The data cover 20 films that contain magnesium. Their surface energy and mean nearest-neighbour distance were computed in the chgnet package at the CHGNet 0.3.0 level.

\begin{tabular}{lrrrr}
\hline
crystal & crystal structure & film & surface energy (J/m²) & mean nearest-neighbour distance (Å) \\
\hline
Mg2ZnO3(10-10) & P-3m1 & 10.4 Å & 2.04 & 2.01 \\
MgZn2CdO4(010) & Amm2 & 3.9 Å & 1.91 & 1.97 \\
MgTa2O6(001) & P4\_2/mnm & 9.2 Å & 1.49 & 1.90 \\
MgSnO3(11-20) & R-3 & 8.0 Å & 1.15 & 2.03 \\
Sr2MgWO6(100) & I4/m & 11.0 Å & 1.14 & 2.03 \\
MgZnO2(010) & Pmc2\_1 & 5.6 Å & 1.08 & 1.91 \\
MgSiO3(001) & Pnma & 9.7 Å & 0.96 & 1.83 \\
MgAlGaO4(11-20) & R3m & 7.9 Å & 0.74 & 1.90 \\
Mg3ZnO4(110) & P4/mmm & 10.6 Å & 0.71 & 2.11 \\
MgGeP2(110) & I-42d & 6.2 Å & 0.54 & 2.33 \\
MgCoF4(010) & Cmmm & 6.6 Å & 0.41 & 1.97 \\
MgAg3(111) & Cu3Au type & 7.2 Å & 0.37 & 2.91 \\
Mg6Te2SeS3(10-10) & P31m & 19.2 Å & 0.29 & 2.51 \\
MgCd5SeS5(10-10) & P31m & 12.4 Å & 0.20 & 2.52 \\
MgZn2Te2Se(010) & Imm2 & 8.6 Å & 0.18 & 2.56 \\
MgCdHg3S5(100) & Imm2 & 8.3 Å & 0.17 & 2.49 \\
MgCdTe2(11-20) & P3m1 & 9.2 Å & 0.14 & 2.75 \\
Mg2Zn2CdTe5(010) & Imm2 & 8.9 Å & 0.13 & 2.69 \\
MgZnSe2(110) & P4/mmm & 10.9 Å & 0.09 & 2.58 \\
Mg4PBr5(10-10) & P-62m & 13.6 Å & 0.07 & 2.59 \\
\hline
\end{tabular}

The surface energy and the mean nearest-neighbour distance tend to move in opposite directions. Where the surface energy is higher, the mean nearest-neighbour distance is mostly smaller. Mg2ZnO3(10-10) and MgSiO3(001) form an exception. The surface energy of Mg2ZnO3(10-10) is 2.04 J/m², against 0.96 J/m² for MgSiO3(001). The mean nearest-neighbour distance of Mg2ZnO3(10-10) is 2.01 Å, which is larger than the 1.83 Å of MgSiO3(001). Among these crystals, the mean nearest-neighbour distance is largest for MgAg3(111) (2.91 Å). It is smallest for MgSiO3(001) (1.83 Å).